# Computed Fermi velocity and density of states near the Fermi level of elemental crystals

I calculated the Fermi velocity and density of states near the Fermi level of 9 elemental crystals with PBEsol in FLEUR MaX-R8.1, and the results are in the table below.

```
crystal        mean Fermi velocity (×10⁵ m/s)  DOS within 0.2 eV of the Fermi level (states/eV per atom)
Sc (bcc)                                  2.3                                                      2.523
Bi (bcc)                                 13.8                                                      0.643
Ca (bcc)                                  3.0                                                      1.546
Mn (bcc)                                  2.9                                                      1.981
Pt (hcp)                                  3.8                                                      1.854
Ge (I4_1/amd)                            13.6                                                      0.390
Ag (P6_3/mmc)                            13.6                                                      0.273
Au (P6_3/mmc)                            12.9                                                      0.295
Ge (P6_3/mmc)                            12.5                                                      0.440
```

The density of states near the Fermi level ranges from 0.273 states/eV per atom for Ag to 2.523 states/eV per atom for Sc. As a rule, a higher Fermi velocity goes with a lower density of states near the Fermi level in this table, with some exceptions. This does not hold for Bi and Au. Although Bi has a higher Fermi velocity, 13.8 ×10⁵ m/s against 12.9 ×10⁵ m/s, its density of states near the Fermi level of 0.643 states/eV per atom is higher than the 0.295 states/eV per atom of Au.